Overview of films that contain platinum with calculated surface energy and work function

We calculate the surface energy and work function of 18 films that contain platinum with PBE, using VASP, and collect the values in the table below.

| crystal | crystal structure | film | surface energy (J/m²) | work function (eV) |
|---|---|---|---|---|
| Al2GaPtRu2(100) | Cmmm | 10.6 Å | 1.903 | 4.81 |
| AlInPt(110) | half-Heusler | 11.0 Å | 0.905 | 4.32 |
| PtAs2(11-20) | CdI2 type | 5.4 Å | 0.803 | 4.76 |
| ZnPt(110) | P4/mmm | 12.2 Å | 1.506 | 4.69 |
| Pt2Ir(001) | Immm | 4.2 Å | 2.014 | 5.46 |
| GaPt(001) | P2_13 | 5.0 Å | 0.971 | 4.77 |
| In4AuPt(11-20) | R-3m | 4.6 Å | 0.613 | 4.10 |
| PdPt(101) | P4/mmm | 11.4 Å | 1.438 | 5.44 |
| CuPt(110) | P4/mmm | 3.9 Å | 1.798 | 5.30 |
| VCrPt4(100) | C2/m | 4.2 Å | 2.035 | 5.35 |
| Al4CuPt(110) | Cmme | 6.7 Å | 1.120 | 4.43 |
| Fe2NiPt(010) | C2/m | 5.4 Å | 1.987 | 4.48 |
| PtSi(001) | Pnma | 14.9 Å | 1.439 | 4.74 |
| AgPt(11-20) | WC type | 7.0 Å | 1.343 | 4.50 |
| ZnGa8Pt(010) | C222 | 5.8 Å | 0.571 | 4.02 |
| PtBi2(001) | Pa-3 | 10.3 Å | 0.453 | 4.08 |
| PtRhPb4(110) | Cmme | 10.1 Å | 0.492 | 3.97 |
| Na4PdPtAs4(100) | C2/m | 13.6 Å | 0.247 | 2.34 |

- Na4PdPtAs4(100) marks the lower end of the surface energy values with 0.247 J/m², and VCrPt4(100) the upper end with 2.035 J/m².
- Ranking the crystals by work function and by surface energy gives broadly similar orders, with a larger work function usually meaning a higher surface energy.
- GaPt(001) departs from this tendency: its work function is larger than that of Fe2NiPt(010) (4.77 eV against 4.48 eV), yet its surface energy is lower (0.971 J/m² against 1.987 J/m²).
- The work function hardly separates Al4CuPt(110) (4.43 eV) from Fe2NiPt(010) (4.48 eV), while the surface energy does: 1.120 J/m² against 1.987 J/m².